## Crystals that contain barium: calculated band gap and formation energy

Below are 16 crystals that contain barium. For each one, GPAW calculations at the PBE+D3(BJ) level give the band gap and formation energy shown.

| crystal | structure | band gap (eV) | formation energy (eV/atom) |
|---|---|---|---|
| Ba3Si | P6_3/mcm | 0.000 | −0.0503 |
| BaPbF4 | P4/nmm | 4.102 | −3.0910 |
| BaS | rock salt | 2.124 | −2.2435 |
| BaCl2 | fluorite | 5.598 | −2.7511 |
| BaGeAs2 | P3m1 | 0.000 | −0.0764 |
| BaAgTeF | P4/nmm | 1.628 | −1.9777 |
| BaGeCO | P3m1 | 0.424 | −0.5605 |
| Ba3PbO | Pm-3m | 0.000 | −1.4261 |
| BaSi2 | P6/mmm | 0.000 | −0.3847 |
| Ba2GaAuCl8 | P4mm | 0.000 | −1.6218 |
| BaMg2Bi2 | P-3m1 | 0.659 | −0.6205 |
| BaCl2 | P-62m | 4.561 | −2.7519 |
| Ba3B | P6_3/mcm | 0.000 | 0.4299 |
| BaCl2 | CdI2 type | 4.992 | −2.6130 |
| BaZrTe6 | Amm2 | 0.000 | −0.7066 |
| Ba3C | P6_3/mcm | 0.000 | 0.3490 |

The formation energy is highest for Ba3B, at 0.4299 eV/atom, and lowest for BaPbF4, at −3.0910 eV/atom. The formation energy and the band gap mostly move in opposite directions: where the formation energy is higher, the band gap is usually smaller. BaGeCO and Ba2GaAuCl8 go against the tendency. The formation energy of BaGeCO is higher (−0.5605 eV/atom, compared with −1.6218 eV/atom), and still its band gap is larger: 0.424 eV compared with 0.000 eV. The 4 crystals that contain chlorine have a mean formation energy of −2.4345 eV/atom. The others average −0.8632 eV/atom.